Calculated band gaps of crystals of space group P3m1

We report the band gaps of 12 crystals of space group P3m1, calculated at the RPBE level with SIESTA. Prior to these calculations, the geometries were relaxed using PBEsol. Unlike the other columns, the mean atomic mass comes from the formula alone. In general, RPBE underestimates band gaps relative to measurement.

```
crystal    band gap (eV)  mean atomic mass (u)
CuAgIr              0.00                 121.2
Ga3In2BN6           0.84                  44.5
AlIn2AsP2           0.96                  65.6
AlIn3P2N2           0.00                  57.7
NbSiC2              0.00                  36.3
Al5GaAs6            1.47                  54.5
Y2AlGa3N6           1.15                  41.5
Al5InN6             1.63                  27.8
Al5GaP6             1.83                  32.5
TaMoAsC             0.00                  91.0
Al5GaN6             3.69                  24.1
Si3CO8              5.07                  18.7
```

The data show a tendency for mean atomic mass to be lower where band gap is larger. This does not hold for AlIn2AsP2 and NbSiC2: AlIn2AsP2 has the larger band gap (0.96 eV against 0.00 eV), but its mean atomic mass is higher (65.6 u against 36.3 u). Band gap decreases monotonically along Al5GaN6 3.69 eV, Al5GaP6 1.83 eV, Al5GaAs6 1.47 eV, where a single element moves down its group.